Computed values of band gaps: crystals that contain oxygen

This table contains calculated band gaps for 19 crystals that contain oxygen. Method: RPBE. Program: GPAW. All structures had been relaxed with r2SCAN before these calculations. Mean atomic mass: obtained from the formula, not computed.

```
crystal	structure	band gap (eV)	mean atomic mass (u)
HfAl2PbO6	R32	2.451	53.6
TiRuO3	Cc	0.843	39.4
Re3MoO12	P4/mmm	0.000	52.9
BaHf2SnO6	Pmm2	3.278	70.9
Sr2CuTeO6	I4/m	0.402	46.2
Hf2TiSnC2O2	Pm	0.000	72.4
SiGeO4	C222_1	4.660	27.5
Ba2In2O5	Ima2	1.083	64.9
BaSrHfTiO6	F-43m	2.563	54.7
SrTiO3	cubic perovskite	1.942	36.7
Zr3TiSe2O6	Pm	1.082	48.0
SrLaCuO4	I4mm	0.000	50.6
Ba2TiSnO6	P4/mmm	1.923	53.7
KHf2BiO6	Amm2	3.668	70.1
LuScO3	R3	4.429	53.6
Al2SnPbO6	R32	0.000	47.6
TaVO5	P2/m	0.602	44.6
BaSnO3	cubic perovskite	0.917	60.8
LuScO3	R32	4.388	53.6
```

Between mean atomic mass and band gap there is no evident correlation here. For Re3MoO12 and LuScO3 (R3), the mean atomic mass is 52.9 u and 53.6 u respectively, nearly the same, whereas the band gap is 0.000 eV and 4.429 eV.